**Transverse speed of sound, Poisson's ratio, Young's modulus and mean nearest-neighbour distance of crystals that contain selenium**

The table lists the transverse speed of sound, Poisson's ratio, Young's modulus and mean nearest-neighbour distance of 14 crystals that contain selenium, calculated with SevenNet-l3i5 in SevenNet.

| crystal | structure | transverse speed of sound (km/s) | Poisson's ratio | Young's modulus (GPa) | mean nearest-neighbour distance (Å) |
|---|---|---|---|---|---|
| ThBiSe | P4/nmm | 1.31 | 0.39 | 48.2 | 3.04 |
| CdHg4Se5 | Imm2 | 1.34 | 0.37 | 34.7 | 2.71 |
| ZrCrAgSe4 | P2/m | 1.50 | 0.37 | 34.7 | 2.65 |
| NaMn2InSe4 | I-42m | 1.53 | 0.38 | 26.4 | 2.61 |
| ZnCd5Te3Se3 | Cm | 1.55 | 0.35 | 34.9 | 2.70 |
| Pb3SeS2 | I4/mmm | 1.57 | 0.33 | 49.7 | 2.99 |
| Ga3In3Te5Se | Pm | 1.73 | 0.29 | 48.1 | 2.95 |
| SnSe | rock salt | 1.90 | 0.31 | 55.8 | 3.03 |
| LiInSeS | I2_12_12_1 | 2.01 | 0.29 | 39.9 | 2.51 |
| CdSe | rock salt | 2.01 | 0.32 | 71.4 | 2.87 |
| Zn4TeSe2S | I-42m | 2.07 | 0.33 | 57.4 | 2.44 |
| Ti2Se2O | P-6m2 | 2.77 | 0.32 | 102.4 | 2.33 |
| Al4SeCN2 | I-42m | 4.12 | 0.31 | 158.0 | 2.00 |
| TeSeO6 | R-3 | 4.18 | 0.14 | 227.6 | 1.85 |

As a rule, a higher Young's modulus goes with a higher transverse speed of sound in this table. Compare ThBiSe and NaMn2InSe4: the Young's modulus is 48.2 GPa against 26.4 GPa, the transverse speed of sound 1.31 km/s against 1.53 km/s, so ThBiSe combines a higher Young's modulus with a transverse speed of sound that is lower. Another pair runs against the tendency: Pb3SeS2 has the higher Young's modulus (49.7 GPa, against 39.9 GPa for LiInSeS) but the lower transverse speed of sound (1.57 km/s, against 2.01 km/s). The transverse speed of sound ranges from 1.31 km/s for ThBiSe to 4.18 km/s for TeSeO6.